Calculated change in volume per atom and distance to the site's neighbours of point defects in crystals that contain palladium

We report the change in volume per atom and distance to the site's neighbours of 13 point defects in crystals that contain palladium, calculated at the MACE-MPA-0 level with MACE 0.3.16.

```
crystal,crystal structure,defect,change in volume (%),mean distance to neighbours (Å)
Co5Pd,P4/mmm,20% Cu,1.93,2.5747
PdIr2,I4/mmm,"In-doped, −0.8% biaxial strain in the (001) plane, cell of 27 atoms",0.81,2.7593
HgPd,P4/mmm,10% Au,1.08,2.9826
MnFeNi3Pd3,Pmmm,8.33% Li,-0.55,2.6963
HfAlPd,half-Heusler,12.5% Ag,0.48,2.7375
CaPd2,cubic Laves,25% Hf,-3.22,3.1823
FePd3,Cu3Au type,"Au-doped, cell of 32 atoms",0.50,2.7869
NiPd,C2/m,8.33% Ag,2.18,2.7251
Co4PdPt3,Cmmm,8.33% Ni,-0.97,2.6020
Fe3Ni4Pd3Pt2,P2/m,"Mn-doped, cell of 24 atoms",-0.68,2.6461
Fe3Ni4Pd2Pt3,Pmm2,25% Mn,1.68,2.7060
Ti3PdSi4,Pm,25% Bi,14.11,2.9071
SrPd5,P6/mmm,25% La,-0.10,3.3820
```

No clear relationship between the change in volume per atom and the distance to the site's neighbours emerges from this table. Ti3PdSi4 with 25% Bi shows the largest change in volume per atom of the set (14.11 %). At the other end lies CaPd2 with 25% Hf, with −3.22 %.